# Crystals that contain manganese: calculated Debye temperature, elastic constant C13, volume per atom and Poisson's ratio

The table below lists the calculated Debye temperature, elastic constant C13, volume per atom and Poisson's ratio of 14 crystals that contain manganese. All values were obtained with PET-OMat-S in UPET 0.3.1.

```
crystal              elastic Debye temperature (K)  C13 (GPa)  volume per atom (Å³)  Poisson's ratio
MnCoNi (I4mm)                               512.86      62.72                 10.61           0.0875
CaMnFeP2 (I-4m2)                            537.91      34.90                 14.71           0.1419
Mn2Fe9Co (P-6m2)                            567.93      61.67                 10.25           0.2015
TaMn6PtN2 (P4/mmm)                          418.68      67.86                 11.41           0.2303
Mn4GeTe5 (R-3m)                             227.31      31.22                 24.85           0.2591
Mn3Cd2Ni3C2 (P4mm)                          402.71      78.16                 11.94           0.2940
MnFe6CoPt2 (P4mm)                           372.07     152.14                 12.42           0.3151
YbMnO2 (R-3m)                               331.49      57.19                 12.40           0.3154
Sr3Mn2O8 (R-3m)                             368.33      55.29                 14.23           0.3191
MnFe3Pd4 (I4/mmm)                           347.42     131.65                 14.10           0.3213
Ta2MnFe (P4/mmm)                            343.41     148.72                 14.33           0.3241
Mn2HgTe3 (I-4m2)                            151.47      27.57                 33.53           0.3317
MnFe2CoPt2 (P4/mmm)                         326.58     156.61                 13.47           0.3318
MnCoPt6 (P4mm)                              277.73     168.02                 14.90           0.3351
```

Crystals with a higher Poisson's ratio tend to have a lower Debye temperature. An exception is MnFe3Pd4: its Poisson's ratio is higher than that of Mn4GeTe5 (0.3213 against 0.2591), yet its Debye temperature is higher (347.42 K against 227.31 K). The values of the Poisson's ratio span from 0.0875, found for MnCoNi, to 0.3351, found for MnCoPt6. Mn2HgTe3 and MnFe2CoPt2 have nearly the same Poisson's ratio (0.3317 and 0.3318), but their Debye temperature differs clearly, at 151.47 K and 326.58 K.